**Table of surface energy and mean nearest-neighbour distance for films that contain cobalt**

I calculated the surface energy and mean nearest-neighbour distance of 16 films that contain cobalt with PET-OMat-S, using UPET, and the table lists the results.

| crystal | crystal structure | film | surface energy (J/m²) | mean nearest-neighbour distance (Å) |
|---|---|---|---|---|
| CoSn2(101) | I4/mcm | 8.2 Å | 0.71 | 2.6275 |
| Al6Co(010) | Immm | 5.6 Å | 1.13 | 2.5728 |
| ZnCo(10-10) | P6/mmm | 11.3 Å | 1.25 | 2.4477 |
| Fe2CoAu(110) | Pmmm | 8.7 Å | 1.50 | 2.4760 |
| Co2Ag(110) | I4/mmm | 5.7 Å | 1.55 | 2.4577 |
| CoPtSiGe(010) | Pmc2_1 | 12.1 Å | 1.60 | 2.3258 |
| CoCu(001) | Pmmn | 15.0 Å | 1.80 | 2.4497 |
| CoRh(001) | P2/m | 18.9 Å | 1.87 | 2.5356 |
| CoNiSi2(100) | Pmn2_1 | 7.8 Å | 1.91 | 2.2443 |
| Sc3CoC4(010) | Immm | 6.4 Å | 2.11 | 1.8135 |
| CoWP(001) | Pnma | 10.1 Å | 2.32 | 2.2630 |
| CoNi3B2(110) | Fmm2 | 7.3 Å | 2.36 | 2.0252 |
| Co3Ni2Ru(11-20) | P3m1 | 5.1 Å | 2.50 | 2.4009 |
| Fe4Co(110) | I4/m | 13.5 Å | 2.58 | 2.4397 |
| MnCo(10-10) | R-3m | 3.5 Å | 2.73 | 2.3384 |
| VCo2MoSi2(100) | Pmn2_1 | 5.3 Å | 2.83 | 2.3203 |

Of the crystals listed, VCo2MoSi2(100) has the highest surface energy, 2.83 J/m², and CoSn2(101) the lowest, 0.71 J/m². On the whole, the surface energy is lower where the mean nearest-neighbour distance is larger. The surface energy of Fe4Co(110) is higher than that of CoNiSi2(100) (2.58 J/m² against 1.91 J/m²), even though Fe4Co(110) has the larger mean nearest-neighbour distance (2.4397 Å against 2.2443 Å). Another case that does not fit is MnCo(10-10) compared with Sc3CoC4(010). With 2.3384 Å against 1.8135 Å, MnCo(10-10) has the larger mean nearest-neighbour distance, and still its surface energy of 2.73 J/m² is higher than the 2.11 J/m² I obtain for Sc3CoC4(010).